# The density of states near the Fermi level, substitution energy and change in volume per atom of point defects in crystals that contain selenium

Using the unnamed code at the r2SCAN level, the density of states near the Fermi level, substitution energy and change in volume per atom were worked out for 8 point defects in crystals that contain selenium, as the table shows.

| crystal | crystal structure | defect | DOS within 0.4 eV of the Fermi level (states/eV per atom) | substitution energy (eV) | change in volume (%) |
|---|---|---|---|---|---|
| KNi2Se2 | I4/mmm | Al-doped, cell of 25 atoms | 0.911 | -1.11 | 1.5 |
| Ti5Se4 | I4/m | Zr-doped, cell of 27 atoms | 0.741 | -0.01 | 1.7 |
| NiCu2SnSe4 | I-4 | Al-doped, cell of 32 atoms | 0.649 | -1.25 | -1.6 |
| Ti3Se4 | P6_3/m | P-doped, cell of 28 atoms | 0.598 | 0.91 | -0.4 |
| Mg4P2Se | P4/mmm | Sb-doped, cell of 28 atoms | 0.447 | 3.21 | 2.4 |
| PtSe | P4_2/mmc | Sb-doped, cell of 32 atoms | 0.377 | 1.23 | 1.2 |
| Cu3SbSe4 | Pmn2_1 | P-doped, cell of 32 atoms | 0.339 | 0.58 | -1.2 |
| GaInSe3 | R32 | Si-doped, cell of 30 atoms | 0.175 | 1.30 | 0.1 |

Broadly, the crystals with the higher substitution energies were those with the lower densities of states near the Fermi level. One exception was Sb-doped Mg4P2Se compared with P-doped Cu3SbSe4. Its substitution energy was higher, at 3.21 eV versus 0.58 eV, but its density of states near the Fermi level, at 0.447 states/eV per atom, was higher than the 0.339 states/eV per atom of P-doped Cu3SbSe4. The substitution energy ranged from -1.25 eV for Al-doped NiCu2SnSe4 to 3.21 eV for Sb-doped Mg4P2Se. Each defect carried no charge, and its energy was counted relative to the pure elements with which atoms were exchanged.